## Calculated band gaps of crystals of space group I-42m that contain sulfur

Calculations with LAK in VASP give the band gaps for the 10 crystals of space group I-42m that contain sulfur in the table below. The crystal structures used here had been relaxed beforehand with r2SCAN. Unlike the other columns, the mean atomic mass needs no calculation of this kind, since the formula alone fixes it.

| crystal | band gap (eV) | mean atomic mass (u) |
|---|---|---|
| Au3AsS4 | 0.00 | 99.26 |
| Cu2HgSnS4 | 0.19 | 71.83 |
| CoCu2SiS4 | 0.56 | 42.79 |
| GaIn3S4 | 0.64 | 67.80 |
| GaAg2BiS4 | 1.00 | 77.84 |
| Ag3AsS4 | 1.08 | 65.85 |
| ScGaAg2S4 | 1.88 | 57.33 |
| AlGaAg2S4 | 1.95 | 55.09 |
| K3AsS4 | 2.67 | 40.06 |
| Na3AsS4 | 2.87 | 34.02 |

The band gap ranges from 0.00 eV for Au3AsS4 up to 2.87 eV for Na3AsS4. As a rule of thumb, a higher mean atomic mass goes with a smaller band gap in this table, with some exceptions. Ag3AsS4 and CoCu2SiS4 go against this. Although Ag3AsS4 has the higher mean atomic mass of the two (65.85 u and 42.79 u), its band gap of 1.08 eV is larger than the 0.56 eV of CoCu2SiS4.